### Comparing crystals that contain magnesium by elastic constant C11, density and bulk modulus

For 19 crystals that contain magnesium we calculated the elastic constant C11, density and bulk modulus with PET-OMat-S in UPET 0.3.1, and the results are in the table below.

| crystal | structure | C11 (GPa) | density (g/cm³) | bulk modulus (GPa) |
|---|---|---|---|---|
| CaMgTa2N4 | I-4m2 | 474.1 | 8.9 | 216 |
| Mg3CdO4 | P3m1 | 157.6 | 3.9 | 106 |
| MgCoO2 | P4/mmm | 220.4 | 4.8 | 103 |
| Mg3H3N | Pm-3m | 162.5 | 2.0 | 80 |
| Mg3Pt3As4 | P-43m | 104.8 | 7.3 | 80 |
| MgAuSn | half-Heusler | 72.5 | 8.1 | 62 |
| MgAl4As4Se | R3m | 114.9 | 3.5 | 62 |
| GdMgFe4 | F-43m | 110.5 | 7.5 | 58 |
| MgHgS2 | P3m1 | 78.4 | 4.8 | 53 |
| Mg3CdTe3Se | P4/mmm | 98.1 | 5.2 | 52 |
| MgHgS2 | R3m | 81.8 | 4.8 | 52 |
| Mg3Zn3TeSe3S2 | P31m | 78.5 | 3.9 | 50 |
| YMgBiSb | P4/nmm | 74.0 | 6.8 | 45 |
| LaMgTl | P-62m | 72.3 | 7.0 | 45 |
| MgSnAs2 | R3m | 73.2 | 4.2 | 42 |
| MgCd3Te2Se2 | P3m1 | 58.5 | 5.0 | 39 |
| Mg5CdTe5Se | P31m | 55.2 | 3.9 | 36 |
| Mg6Zn2AlN | P4/mmm | 83.2 | 2.4 | 36 |
| LiMgBi | P4/nmm | 60.2 | 5.7 | 36 |

The mean bulk modulus is 111 GPa for the 3 crystals that contain nitrogen and 58 GPa for all other crystals in the table. On the whole, the bulk modulus and the elastic constant C11 go up together: a higher bulk modulus tends to come with a higher elastic constant C11. MgAuSn and Mg6Zn2AlN do not follow this. The bulk modulus of MgAuSn is higher (62 GPa versus 36 GPa), but its elastic constant C11 of 72.5 GPa is lower than the 83.2 GPa of Mg6Zn2AlN. Calculations like these don't tell us whether all of these crystals can actually be made, and some of them exist only on paper.